Table 1 gives calculated values of elastic constant C44 and volume per atom for 10 crystals of three elements. The calculations used PET-MAD-S 1.6 and were run in UPET.

```
crystal            C44 (GPa)  volume per atom (Å³)
Pb6As3P (R-3m)          5.77                 33.25
CdSiAs2 (P3m1)         22.11                 24.91
YSc3N (Pm-3m)          52.98                 19.85
LiBeSb (P6_3/mmc)      10.40                 19.71
InBP2 (R3m)            49.13                 18.16
KClF4 (I4/mcm)          9.94                 16.73
Sc2GaN3 (P3m1)         74.14                 13.33
TiWC (P3m1)            67.11                 12.45
HfWN2 (P-6)           182.47                 11.55
Sc3ZrN4 (Pm-3m)       167.89                 11.48
```

Of the crystals listed, Pb6As3P has the largest volume per atom, at 33.25 Å³. The smallest volume per atom belongs to Sc3ZrN4, at 11.48 Å³. Where the elastic constant C44 is higher, the volume per atom is usually smaller. One exception concerns YSc3N and KClF4. Of the two, YSc3N has the higher elastic constant C44, at 52.98 GPa compared with 9.94 GPa. Its volume per atom of 19.85 Å³ is nevertheless larger than the 16.73 Å³ found for KClF4. The 4 crystals that contain nitrogen have a mean volume per atom of 14.05 Å³. The remaining crystals average 20.87 Å³.